**Calculated outward shift of the neighbours and maximum shift of a host atom of point defects in crystals that contain tungsten**

The table lists outward shift of the neighbours and maximum shift of a host atom for 12 point defects in crystals that contain tungsten, all calculated with rev-vdW-DF2 in Quantum ESPRESSO.

| crystal | crystal structure | defect | mean outward shift of neighbours (Å) | max. shift of a host atom (Å) |
|---|---|---|---|---|
| WMoTe3Se | P3m1 | W-on-Mo antisite, cell of 24 atoms | 0.00 | 0.01 |
| WMo3Te8 | P-6m2 | Te vacancy (site 4 of 4), cell of 35 atoms | -0.24 | 0.27 |
| WO2 | P6_3/mmc | W vacancy, cell of 23 atoms | 0.07 | 0.12 |
| W2Te2SeS | P3m1 | Se vacancy, cell of 23 atoms | -0.05 | 0.05 |
| PtWTeS3 | P3m1 | S-on-Pt antisite, cell of 24 atoms | 0.06 | 0.07 |
| WMoSe4 | P-6m2 | W-on-Se antisite (next to 3 W), cell of 24 atoms | -0.16 | 0.16 |
| TaWS4 | P-6m2 | S vacancy (next to 3 Ta), cell of 23 atoms | 0.15 | 0.33 |
| TaWTeS3 | P3m1 | S vacancy (site 2 of 3), cell of 23 atoms | -0.06 | 0.07 |
| TiWTe2Se2 | P-6m2 | Se-on-Te antisite, cell of 24 atoms | -0.05 | 0.05 |
| WMoTeS3 | P3m1 | Te vacancy, cell of 23 atoms | -0.07 | 0.09 |
| WMoO4 | P-6m2 | W vacancy, +2% biaxial strain in the (0001) plane, cell of 23 atoms | 0.10 | 0.15 |
| WS2 | P6_3/mmc | S vacancy, cell of 23 atoms | -0.04 | 0.05 |

In this table the outward shift of the neighbours and the maximum shift of a host atom show no clear relation. The S vacancy in TaWS4 shows the largest maximum shift of a host atom here (0.33 Å), the W-on-Mo antisite in WMoTe3Se the smallest (0.01 Å).